## Calculated mean nearest-neighbour distance, formation energy, net spin moment per atom and density of crystals that contain hafnium

Listed below are 10 crystals that contain hafnium together with their mean nearest-neighbour distance, formation energy, net spin moment per atom and density, as calculated with PBEsol using SIESTA 5.4.2.

| crystal | mean nearest-neighbour distance (Å) | formation energy (eV/atom) | net moment per atom (μB) | density (g/cm³) |
|---|---|---|---|---|
| HfCoSi (half-Heusler) | 2.482 | −0.614 | 0.20 | 9.37 |
| Hf2TiNbO8 (I-4m2) | 2.137 | −3.299 | 0.08 | 8.49 |
| Zr6HfVN8 (P2/m) | 2.230 | −2.082 | 0.08 | 8.06 |
| Zr3HfCr2N6 (P-3m1) | 2.191 | −1.427 | 0.40 | 8.04 |
| Hf2TiTaO8 (P2) | 1.996 | −3.308 | 0.06 | 7.54 |
| Hf2TiNbO8 (P2) | 1.995 | −3.261 | 0.05 | 6.62 |
| Hf2TiVO8 (P2) | 1.935 | −3.208 | 0.08 | 6.51 |
| HfTiNb2O8 (Cmm2) | 2.017 | −3.098 | 0.13 | 6.44 |
| HfV3O8 (P2/m) | 1.917 | −2.763 | 0.25 | 6.13 |
| HfTiMo2O8 (P2) | 1.985 | −2.546 | 0.31 | 6.01 |

Among these crystals, Zr3HfCr2N6 has the largest net spin moment per atom, at 0.40 μB, and Hf2TiNbO8 (P2) the smallest, at 0.05 μB. In general, a larger net spin moment per atom goes with a higher formation energy, although the trend is not strict.

One counterexample is HfTiNb2O8, whose net spin moment per atom of 0.13 μB is larger than that of Zr6HfVN8 (0.08 μB). Its formation energy of −3.098 eV/atom is nevertheless lower than the −2.082 eV/atom found for Zr6HfVN8. In the series Hf2TiVO8 0.08 μB, Hf2TiNbO8 (P2) 0.05 μB, Hf2TiTaO8 0.06 μB, one element is replaced by the next heavier member of its group, but the net spin moment per atom does not change in one direction throughout.